# Indium-doped crystals: substitution energy and distance to the site's neighbours

The substitution energy and distance to the site's neighbours below are computed values. We got them with PET-OMAD-S+D3(BJ) in UPET 0.3.1, for 10 indium-doped crystals.

| crystal | crystal structure | defect | substitution energy (eV) | mean distance to neighbours (Å) |
|---|---|---|---|---|
| ZnCu2GeS4 | I-42m | In-doped, cell of 40 atoms | -0.20 | 2.433 |
| GaAgTe2 | I-42d | In-doped, cell of 32 atoms | 0.12 | 2.761 |
| Sc2CdO4 | R3m | In-doped, cell of 28 atoms | 0.17 | 2.089 |
| Zn3Cd2Se4S | R3m | In-doped, cell of 40 atoms | 0.43 | 2.504 |
| Ge5Sn3 | P3m1 | In-doped, cell of 32 atoms | 0.45 | 2.565 |
| AlP | zinc blende | In-doped, cell of 32 atoms | 0.77 | 2.498 |
| Cu2ZnSnS4 | I-42m | In-doped, cell of 32 atoms | 0.87 | 2.473 |
| Si7Ge2C3 | Cm | In-doped, cell of 36 atoms | 1.24 | 2.501 |
| WMoS4 | R3m | In-doped, cell of 24 atoms | 4.88 | 2.518 |
| Mg5ZnO6 | C2/m | In-doped, cell of 24 atoms | 5.05 | 2.199 |

The substitution energy doesn't tell you much about the distance to the site's neighbours here. They aren't related in any clear way. For the substitution energy, the two ends are In-doped Mg5ZnO6 at 5.05 eV and In-doped ZnCu2GeS4 at -0.20 eV. The defect energies are for neutral defects. The reference is the pure elements, which the atoms are exchanged with.